# Computed maximum shift of a host atom and defect formation energy for point defects in crystals that contain germanium

The table below holds the maximum shift of a host atom and defect formation energy of 15 point defects in crystals that contain germanium. All values were calculated with PET-MAD-S 1.6 in UPET.

```
crystal      crystal structure                                                                defect  max. shift of a host atom (Å)  defect formation energy (eV)
Si2GeSnC2                 P3m1                                          Sn vacancy, cell of 23 atoms                            0.4                          4.69
Si4Ge                     R-3m                            Si vacancy (site 2 of 4), cell of 29 atoms                            0.6                          3.92
Ge7Sn                     P3m1  Sn vacancy, +3% biaxial strain in the (0001) plane, cell of 31 atoms                            0.4                          3.08
SiGe7                     P3m1                            Ge vacancy (site 4 of 7), cell of 31 atoms                            0.4                          2.60
GeSeS                        –                                   Ge vacancy, sheet, cell of 47 atoms                            1.2                          2.39
Ba2SiGe                   Amm2                                     Ba interstitial, cell of 29 atoms                            0.4                          2.26
Ge2SnTe2Se                P3m1                                   Ge-on-Se antisite, cell of 24 atoms                            0.1                          1.66
Si4Ge3C                   Amm2                            Si vacancy (next to 1 C), cell of 31 atoms                            0.6                          1.62
Ge3SnTe2Se2                 Pm                     Sn-on-Te antisite (6-fold site), cell of 32 atoms                            0.3                          1.57
GeSb2Te3Se                   –                                   Se vacancy, sheet, cell of 27 atoms                            0.3                          1.47
Mg2Ge             antifluorite                                   Ge-on-Mg antisite, cell of 24 atoms                            0.0                          1.29
WMoSi2Ge2                 Cmmm                                          Ge vacancy, cell of 35 atoms                            0.2                          0.93
SiGe                        Cm                     Ge-on-Si antisite (site 2 of 6), cell of 36 atoms                            0.0                          0.00
Si7Ge3                     R3m                    Si-on-Ge antisite (next to 4 Ge), cell of 40 atoms                            0.0                          0.00
SiGeSnN4                    Pm                     Si-on-Ge antisite (site 2 of 2), cell of 28 atoms                            0.1                         -2.47
```

As a tendency, crystals whose maximum shift of a host atom is larger also have a higher defect formation energy. An exception is the Ge vacancy in GeSeS: its maximum shift of a host atom is larger than that of the Sn vacancy in Si2GeSnC2 (1.2 Å against 0.4 Å), yet its defect formation energy is lower (2.39 eV against 4.69 eV). The comparison of the Si vacancy in Si4Ge3C with the Sn vacancy in Ge7Sn runs counter to the tendency as well: a larger maximum shift of a host atom, 0.6 Å as opposed to 0.4 Å, goes with a defect formation energy that is lower, 1.62 eV as opposed to 3.08 eV. Of the crystals listed, the Sn vacancy in Si2GeSnC2 has the highest defect formation energy, at 4.69 eV, and the Si-on-Ge antisite in SiGeSnN4 the lowest defect formation energy, at -2.47 eV.

Energies are for neutral defects whose atoms are exchanged with the pure elements.